**Computed Poisson's ratio and lattice parameter a for a set of crystals of the Cu3Au type**

The table contains 12 crystals of the Cu3Au type. For each crystal it shows the Poisson's ratio and lattice parameter a, calculated with SevenNet-l3i5 in SevenNet 0.13.0.

<table>
<tr><th>crystal</th><th>Poisson's ratio</th><th>a (Å)</th></tr>
<tr><td>MnAu3</td><td>0.4186</td><td>4.0684</td></tr>
<tr><td>MnAg3</td><td>0.3920</td><td>4.1040</td></tr>
<tr><td>ZrAl3</td><td>0.3777</td><td>4.1071</td></tr>
<tr><td>Pd3Pt</td><td>0.3631</td><td>3.9548</td></tr>
<tr><td>MnCu3</td><td>0.3605</td><td>3.6905</td></tr>
<tr><td>NbZn3</td><td>0.3528</td><td>3.9484</td></tr>
<tr><td>Ni3Sb</td><td>0.3470</td><td>3.7244</td></tr>
<tr><td>Al3Co</td><td>0.3399</td><td>3.7856</td></tr>
<tr><td>FePd3</td><td>0.3327</td><td>3.8979</td></tr>
<tr><td>CoNi3</td><td>0.3117</td><td>3.5136</td></tr>
<tr><td>FeNi3</td><td>0.3098</td><td>3.5379</td></tr>
<tr><td>VIr3</td><td>0.2932</td><td>3.8400</td></tr>
</table>

Of all crystals in the table, MnAu3 has the highest Poisson's ratio and VIr3 the lowest. Crystals with a larger lattice parameter a mostly have a higher Poisson's ratio as well. This is a tendency, not a strict rule.

The tendency does not hold for FePd3 and MnCu3. For FePd3, the lattice parameter a is 3.8979 Å and the Poisson's ratio is 0.3327. For MnCu3, they are 3.6905 Å and 0.3605. So FePd3 has the larger lattice parameter a but the lower Poisson's ratio. The tendency also fails for ZrAl3 and MnAu3. ZrAl3 has the larger lattice parameter a of the two (4.1071 Å and 4.0684 Å), yet the Poisson's ratio of ZrAl3, 0.3777, is lower than the 0.4186 of MnAu3. For the 3 crystals that contain manganese, the mean Poisson's ratio is 0.3904, compared with 0.3364 for the others. The series MnCu3 0.3605, MnAg3 0.3920, MnAu3 0.4186 differs in one element only, which moves down a group of the periodic table. Along the series the Poisson's ratio increases at every step.